Crystals that contain titanium compared by density of states near the Fermi level, elastic constant C44, elastic constant C12 and volume per atom

The table covers 14 crystals that contain titanium. For each one it lists the density of states near the Fermi level, elastic constant C44, elastic constant C12 and volume per atom, as calculated in VASP with r2SCAN.

| crystal | DOS within 0.2 eV of the Fermi level (states/eV per atom) | C44 (GPa) | C12 (GPa) | volume per atom (Å³) |
|---|---|---|---|---|
| HfTiBr6 (Fm-3m) | 0.65 | 12.9 | 8.86 | 36.1 |
| HfTiCl6 (Fm-3m) | 0.62 | 14.2 | 8.98 | 30.0 |
| TiAs (rock salt) | 0.76 | 48.5 | 42.08 | 17.3 |
| Ti3Hg (Cu3Au type) | 1.21 | 64.4 | 96.72 | 17.5 |
| Sr2Ti2O5 (P4/mmm) | 0.33 | 74.5 | 134.34 | 13.1 |
| TiFe (CsCl type) | 0.20 | 89.3 | 97.25 | 12.7 |
| TiGa (P4/mmm) | 0.62 | 116.8 | 71.89 | 15.5 |
| TiAs (NiAs type) | 0.75 | 117.5 | 68.55 | 17.7 |
| TiPd3 (Cu3Au type) | 0.50 | 118.1 | 156.31 | 14.8 |
| TiAs (P6_3/mmc) | 0.47 | 119.6 | 75.81 | 17.3 |
| TiN (WC type) | 0.44 | 120.5 | 166.78 | 9.8 |
| ZrTiC2 (P4/mmm) | 0.13 | 171.8 | 130.66 | 11.7 |
| Ti4CN3 (Pm-3m) | 0.35 | 197.3 | 119.30 | 9.7 |
| TiNbB4 (P6/mmm) | 0.24 | 254.2 | 90.45 | 8.9 |

- The elastic constant C12 runs from 8.86 GPa for HfTiBr6 up to 166.78 GPa for TiN.
- A higher elastic constant C12 usually goes with a smaller volume per atom in this table. This is a tendency, and it has exceptions.
- The tendency does not hold everywhere. Take TiPd3 and TiNbB4: TiPd3 has the higher elastic constant C12, 156.31 GPa against 90.45 GPa, but its volume per atom of 14.8 Å³ is larger than the 8.9 Å³ of TiNbB4.